Table of minimum direct gap, ionisation energy and electron affinity for films that contain gallium

The table lists minimum direct gap, ionisation energy and electron affinity for 6 films that contain gallium. All values were calculated with vdW-DF2 in SIESTA. Before these calculations, all structures were relaxed with r2SCAN.

| crystal | crystal structure | film | minimum direct gap (eV) | ionisation energy (eV) | electron affinity (eV) |
|---|---|---|---|---|---|
| GaIn2SbAs2(100) | Imm2 | 8.6 Å | 0.84 | 4.953 | 4.112 |
| GaCuSe2(110) | I-42d | 7.9 Å | 1.21 | 5.308 | 4.101 |
| ScAl2GaO6(10-10) | P-3m1 | 8.2 Å | 2.42 | 6.468 | 4.065 |
| AlGa2As2P(010) | Imm2 | 7.9 Å | 1.43 | 5.299 | 4.029 |
| Al4GaSb5(100) | Imm2 | 4.4 Å | 1.55 | 5.043 | 3.543 |
| LiGaSe2(110) | I-42d | 4.2 Å | 2.77 | 6.110 | 3.485 |

Crystals with a larger minimum direct gap mostly have a higher ionisation energy as well. The rule has exceptions. One exception is Al4GaSb5(100). Its minimum direct gap of 1.55 eV exceeds the 1.21 eV of GaCuSe2(110). Its ionisation energy, 5.043 eV, is nevertheless lower than the 5.308 eV of GaCuSe2(110). The ionisation energy is highest for ScAl2GaO6(10-10) (6.468 eV). It is lowest for GaIn2SbAs2(100) (4.953 eV).